In the table, 10 crystals of two elements are given with their effective hole mass, minimum direct gap, effective electron mass and volume per atom, which were obtained from HSE06 calculations in the unnamed code.

| crystal | structure | hole mass (mₑ) | minimum direct gap (eV) | electron mass (mₑ) | volume per atom (Å³) |
|---|---|---|---|---|---|
| PbTe | rock salt | 0.1 | 1.18 | 0.143 | 34.61 |
| BeTe | zinc blende | 0.3 | 4.47 | 0.343 | 22.30 |
| CdSe | wurtzite | 0.3 | 1.53 | 0.111 | 29.01 |
| HfSe2 | P4_2/nmc | 0.3 | 0.89 | 0.422 | 23.60 |
| HfS2 | P4_2/nmc | 0.4 | 1.57 | 0.443 | 20.30 |
| Cu2O | Pn-3m | 0.5 | 1.96 | 0.839 | 13.08 |
| ZnO | P6_3mc | 0.7 | 2.40 | 0.240 | 11.93 |
| AlN | wurtzite | 0.7 | 5.62 | 0.304 | 10.37 |
| HfO2 | Pca2_1 | 1.9 | 6.35 | 1.801 | 11.14 |
| CaF2 | fluorite | 1.9 | 9.62 | 0.551 | 13.62 |

In general, the effective hole mass is smaller where the volume per atom is larger. This does not hold for every pair. CaF2 has a larger volume per atom than ZnO (13.62 Å³ against 11.93 Å³), but a larger effective hole mass (1.9 mₑ against 0.7 mₑ). The mean volume per atom is 12.05 Å³ for the 3 crystals that contain oxygen and 21.97 Å³ for all others. Of all crystals in the table, AlN has the smallest volume per atom (10.37 Å³) and PbTe the largest (34.61 Å³).